# Band gaps of crystals of space group Cmc2_1

This table gives calculated values of band gaps for 7 crystals of space group Cmc2_1. The calculations were done with LDA in CP2K. The crystal structures used here had already been relaxed with PBEsol, which is a different method. Unlike the other columns, the mean atomic mass is simply worked out from the formula of each crystal.

| crystal | band gap (eV) | mean atomic mass (u) |
|---|---|---|
| Al2InN3 | 2.340 | 35 |
| YAl2N3 | 2.137 | 31 |
| MnS | 1.299 | 43 |
| Cs2S3 | 1.132 | 72 |
| Ag2GeS3 | 0.260 | 64 |
| ZrGeTe4 | 0.166 | 112 |
| NiAs | 0.000 | 67 |

Of the crystals in the table, Al2InN3 has the largest band gap, at 2.340 eV, and NiAs has the smallest, at 0.000 eV. As a rule, crystals with a higher mean atomic mass have a smaller band gap, though there are exceptions. Compare Al2InN3 with YAl2N3. Although Al2InN3 has the higher mean atomic mass of the two (35 u and 31 u), its band gap of 2.340 eV is larger than the 2.137 eV of YAl2N3. Band gaps calculated with LDA are usually smaller than measured ones.